## A look at density of states near the Fermi level and Fermi velocity in crystals with the rock-salt structure

The following table brings together 9 crystals with the rock-salt structure, with density of states near the Fermi level and Fermi velocity for each, as calculated with LDA (VWN) in the program FLEUR. All values refer to crystal structures that were relaxed beforehand with PBE.

| crystal | DOS within 0.2 eV of the Fermi level (states/eV per atom) | mean Fermi velocity (×10⁵ m/s) |
|---|---|---|
| NdTe | 8.16 | 0.3 |
| NdSe | 5.91 | 0.4 |
| NdS | 5.81 | 0.5 |
| NiO | 0.99 | 4.0 |
| VN | 0.86 | 4.4 |
| FeO | 0.70 | 2.9 |
| InAs | 0.61 | 8.2 |
| MnSe | 0.60 | 5.1 |
| TiC | 0.15 | 5.5 |

The density of states near the Fermi level spans a range from 0.15 states/eV per atom for TiC up to 8.16 states/eV per atom for NdTe. There is a general trend linking the two properties. Crystals whose density of states near the Fermi level is higher mostly have a Fermi velocity that is lower. NiO and FeO go against the tendency: NiO has the higher density of states near the Fermi level of the two (0.99 states/eV per atom against 0.70 states/eV per atom), while its Fermi velocity is higher (4.0 ×10⁵ m/s against 2.9 ×10⁵ m/s). A mean density of states near the Fermi level of 6.63 states/eV per atom for the 3 crystals that contain neodymium stands against 0.65 states/eV per atom for all the others. Going down the group for one element while the rest stays fixed pushes the density of states near the Fermi level upwards without interruption: NdS 5.81 states/eV per atom, NdSe 5.91 states/eV per atom, NdTe 8.16 states/eV per atom.